For 15 aluminium-doped crystals that contain tin, distance to the site's neighbours and change in volume per atom were computed with the unnamed plane-wave code at the r2SCAN level and are collected below.

| crystal | crystal structure | defect | mean distance to neighbours (Å) | change in volume (%) |
|---|---|---|---|---|
| Si3SnC4 | P-43m | Al-doped, cell of 64 atoms | 1.9915 | -0.885 |
| ThCoSn | P-62m | Al-doped, cell of 27 atoms | 3.0171 | -1.059 |
| SiGe4SnN8 | I-4 | Al-doped, cell of 28 atoms | 1.8712 | 0.248 |
| CdSnO3 | R-3 | Al-doped, cell of 40 atoms | 2.0545 | -2.089 |
| AgSn2 | fluorite | Al-doped, cell of 24 atoms | 2.7726 | -1.612 |
| Ba5Ga5Sn | P-6m2 | Al-doped, cell of 44 atoms | 3.5179 | 0.093 |
| SnP | rock salt | Al-doped, cell of 32 atoms | 2.6389 | -1.494 |
| Zn3Ag3Sn2 | Pmm2 | Al-doped, cell of 32 atoms | 2.8541 | -2.523 |
| Si5Ge7Sn2 | R3m | Al-doped, cell of 42 atoms | 2.4721 | 0.288 |
| ZrPdSn | half-Heusler | Al-doped, cell of 24 atoms | 2.6923 | -0.698 |
| ZnCdSn2As4 | I-4 | Al-doped, cell of 40 atoms | 2.4894 | 0.904 |
| SiGeSn | P3m1 | Al-doped, cell of 24 atoms | 2.4582 | -1.948 |
| Ir5Sn7 | I4mm | Al-doped, cell of 36 atoms | 2.9265 | -0.860 |
| BeSnAs2 | I-42d | Al-doped, cell of 32 atoms | 2.4723 | -1.549 |
| Si2GeSn | R3m | Al-doped, cell of 28 atoms | 2.5564 | 0.533 |

In this set, change in volume per atom and distance to the site's neighbours appear unrelated. Across the set, distance to the site's neighbours spans 1.8712 Å (Al-doped SiGe4SnN8) to 3.5179 Å (Al-doped Ba5Ga5Sn). The 5 crystals that contain silicon have a mean distance to the site's neighbours of 2.2699 Å, the others 2.7436 Å.